For 19 antimony-doped crystals that contain germanium, we calculated the change in volume per atom and distance to the site's neighbours with LDA, using VASP 6.6.1. The results are given below.

```
crystal     crystal structure                                                                defect  change in volume (%)  mean distance to neighbours (Å)
Si2GeO6                    C2                                            Sb-doped, cell of 36 atoms                  3.72                            1.962
Si2GeN4                   R3m                                            Sb-doped, cell of 28 atoms                  3.89                            2.006
Si2GeSn3N8                 Pm                                            Sb-doped, cell of 28 atoms                  4.05                            2.012
SiGeSn2O8                C2/m                                            Sb-doped, cell of 36 atoms                  1.32                            2.021
Si3Ge3N8                  P-6                                            Sb-doped, cell of 28 atoms                  4.01                            2.032
SiGeO4                P-42_1m                                            Sb-doped, cell of 24 atoms                  5.74                            2.036
GeSn3O8                  Immm                                            Sb-doped, cell of 24 atoms                  1.64                            2.036
Si5GeN8                   I-4                                            Sb-doped, cell of 28 atoms                  4.79                            2.092
SrLi2GeS4               I-42m   Sb-doped, +0.8% biaxial strain in the (001) plane, cell of 32 atoms                  1.49                            2.454
SiGe3C                    R3m                                            Sb-doped, cell of 40 atoms                  1.85                            2.546
Si7Ge                     R3m                                            Sb-doped, cell of 32 atoms                  1.20                            2.547
SiGe                    P-3m1                                            Sb-doped, cell of 32 atoms                  1.83                            2.580
SiGe2Sn                  P3m1                                            Sb-doped, cell of 36 atoms                  0.27                            2.601
Si5Ge4Sn3                P3m1                                            Sb-doped, cell of 36 atoms                  1.35                            2.633
SiGe3Sn2                 P3m1                                            Sb-doped, cell of 24 atoms                  0.73                            2.651
SiGe4Sn3                P-43m                                            Sb-doped, cell of 32 atoms                  0.84                            2.657
Si3GeSnC3                P3m1                                            Sb-doped, cell of 32 atoms                  0.73                            2.684
Ge3Sn                     R3m  Sb-doped, +0.5% biaxial strain in the (0001) plane, cell of 28 atoms                  1.03                            2.693
Ge2SnTe2Se               P3m1                                            Sb-doped, cell of 24 atoms                  1.24                            3.050
```

Where the change in volume per atom is larger, the distance to the site's neighbours is usually smaller. Sb-doped Ge2SnTe2Se departs from this trend. Its change in volume per atom is larger than that of Sb-doped SiGe2Sn (1.24 % against 0.27 %), yet its distance to the site's neighbours is larger (3.050 Å against 2.601 Å). The distance to the site's neighbours spans from 1.962 Å for Sb-doped Si2GeO6 to 3.050 Å for Sb-doped Ge2SnTe2Se. Separating the 4 crystals that contain oxygen from the rest gives a mean distance to the site's neighbours of 2.014 Å for this group and 2.483 Å for the remainder.